## Summary of work function and density of states near the Fermi level for films that contain tin

For 10 films that contain tin, the work function and density of states near the Fermi level were calculated with PBE, using SIESTA. The results are given in the table below.

```
crystal          crystal structure                     film  work function (eV)  DOS within 0.2 eV of the Fermi level (states/eV per atom)
CdCu2Sn(11-20)               P-6m2                    6.3 Å                 4.2                                                      0.495
Ga2SnPb(100)                     –  11 Å, Pb at the surface                 3.6                                                      0.556
InCuAuSn(10-10)                  –   7 Å, In at the surface                 3.6                                                      0.456
Ge2Sn(10-11)                 P-3m1         10.5 Å, H-capped                 4.1                                                      0.039
YAuSn(10-10)                P6_3mc                    4.1 Å                 4.1                                                      0.951
Mg4In2Sn3(111)                   –  12 Å, In at the surface                 3.8                                                      0.425
NaSn2As2(11-20)               R-3m                    8.1 Å                 4.3                                                      0.606
NiAuSn2(10-10)               P-3m1                   10.8 Å                 4.2                                                      0.627
Mn3Sn(0001)               P6_3/mmc                    6.5 Å                 4.1                                                      1.029
Au2Ge3Sn(311)                    –   8 Å, Sn at the surface                 4.2                                                      0.401
```

The highest density of states near the Fermi level in the table belongs to Mn3Sn(0001) (1.029 states/eV per atom), and the lowest belongs to Ge2Sn(10-11) (0.039 states/eV per atom). The work function does not follow the density of states near the Fermi level in any clear way across this set.